This table gives calculated values of defect formation energy, density of states near the Fermi level and maximum shift of a host atom for 10 point defects in crystals that contain carbon. The calculations were done with r2SCAN in the unnamed code.

| crystal | crystal structure | defect | defect formation energy (eV) | DOS within 0.4 eV of the Fermi level (states/eV per atom) | max. shift of a host atom (Å) |
|---|---|---|---|---|---|
| ScC | rock salt | H interstitial, cell of 55 atoms | −0.76 | 0.66 | 0.068 |
| TaNbC2 | P-6m2 | C vacancy (next to 2 Nb and 3 Ta), cell of 47 atoms | 1.56 | 0.36 | 0.103 |
| TiTaCN | R3m | N vacancy, cell of 27 atoms | 2.36 | 0.35 | 0.086 |
| TiTaNb2C4 | P2/m | Ta vacancy, cell of 31 atoms | 5.42 | 0.26 | 0.094 |
| ZrHf3C4 | Pmmm | Hf vacancy (site 1 of 2), cell of 31 atoms | 9.50 | 0.24 | 0.120 |
| Ti2CN | R-3m | Ti vacancy, cell of 27 atoms | 5.76 | 0.21 | 0.108 |
| Ge3C | P2/m | C interstitial, cell of 33 atoms | −1.03 | 0.20 | 1.617 |
| Si9C | R3m | Si vacancy (site 8 of 9), cell of 39 atoms | 3.41 | 0.11 | 0.236 |
| Si5GeC4 | Imm2 | C vacancy (site 2 of 2), cell of 29 atoms | 3.89 | 0.10 | 0.478 |
| Si6GeC5 | Pmm2 | Ge interstitial, cell of 49 atoms | 5.86 | 0.08 | 0.865 |

In most cases, a crystal whose maximum shift of a host atom is larger has a lower density of states near the Fermi level. Not every pair follows this. The density of states near the Fermi level of the C interstitial in Ge3C (0.20 states/eV per atom) is higher than that of the C vacancy in Si5GeC4 (0.10 states/eV per atom), even though the C interstitial in Ge3C has a larger maximum shift of a host atom, 1.617 Å against 0.478 Å.

Of the crystals in the table, the H interstitial in ScC has the highest density of states near the Fermi level, at 0.66 states/eV per atom, and the Ge interstitial in Si6GeC5 has the lowest, at 0.08 states/eV per atom. Among the crystals in the table, 3 contain silicon. Their mean density of states near the Fermi level is 0.10 states/eV per atom, whereas the mean for the others is 0.33 states/eV per atom. Here the defects carry no charge, and atoms are taken from or given to the pure elements.